Maximum gap near the Fermi level and maximum shift of a host atom of iodine vacancies

The maximum gap near the Fermi level and maximum shift of a host atom below are computed values. We got them with PBE in the unnamed plane-wave code, for 6 iodine vacancies.

```
crystal     crystal structure                                                              defect  max. gap near the Fermi level (eV)  max. shift of a host atom (Å)
AgI                     I-4m2  I vacancy, +3% biaxial strain in the (001) plane, cell of 31 atoms                                1.20                           1.00
CsCu2I3                  Cmcm                           I vacancy (4-fold site), cell of 23 atoms                                1.65                           0.50
Ag3IBr2                 P-3m1                                         I vacancy, cell of 23 atoms                                0.59                           0.45
TlGeI3                   Cmcm                           I vacancy (site 2 of 2), cell of 29 atoms                                1.69                           0.35
Hg3AsSe3SI             P6_3mc                                         I vacancy, cell of 35 atoms                                1.01                           0.25
BiSI                     Pnma                                         I vacancy, cell of 23 atoms                                1.31                           0.17
```

In this set of crystals, the maximum shift of a host atom and the maximum gap near the Fermi level don't show a clear connection. Which crystal has the largest maximum shift of a host atom? That's the I vacancy in AgI, at 1.00 Å. The smallest belongs to the I vacancy in BiSI, at 0.17 Å.